Here we compare minimum optical phonon frequency, maximum zone-centre phonon frequency without LO shift and shear modulus for 7 crystals that contain zinc. The values come from calculations with PBE+D3, run in SIESTA 5.4.2. Unlike the other values, the mean atomic mass is not computed. It is read off the formula.

\begin{tabular}{lrrrrr}
\hline
crystal & structure & mean atomic mass (u) & min. optical phonon at Γ (cm⁻¹) & max. phonon at Γ, no LO shift (cm⁻¹) & shear modulus (GPa) \\
\hline
ZnHg2Te3 & Imm2 & 142 & 18.8 & 183.58 & 14 \\
Zn2TeSe & P3m1 & 84 & 38.3 & 213.28 & 21 \\
Zn4TeSe3 & P-43m & 78 & 38.5 & 217.16 & 23 \\
Ba2ZnHgO4 & P4/mmm & 76 & 52.6 & 587.18 & 16 \\
MgZnSe2 & R3m & 62 & 56.4 & 312.75 & 19 \\
MgZnPF & P-6m2 & 35 & 100.2 & 386.90 & 33 \\
ZnO & wurtzite & 41 & 116.1 & 527.69 & 32 \\
\hline
\end{tabular}

Shear modulus spans from 14 GPa for ZnHg2Te3 to 33 GPa for MgZnPF. So MgZnPF has the highest shear modulus and ZnHg2Te3 the lowest shear modulus. As a rule, a higher shear modulus goes with a lower mean atomic mass. Some crystals may not follow it. Not every crystal fits. Zn2TeSe has a higher shear modulus than Ba2ZnHgO4 (21 GPa against 16 GPa), but a higher mean atomic mass (84 u against 76 u).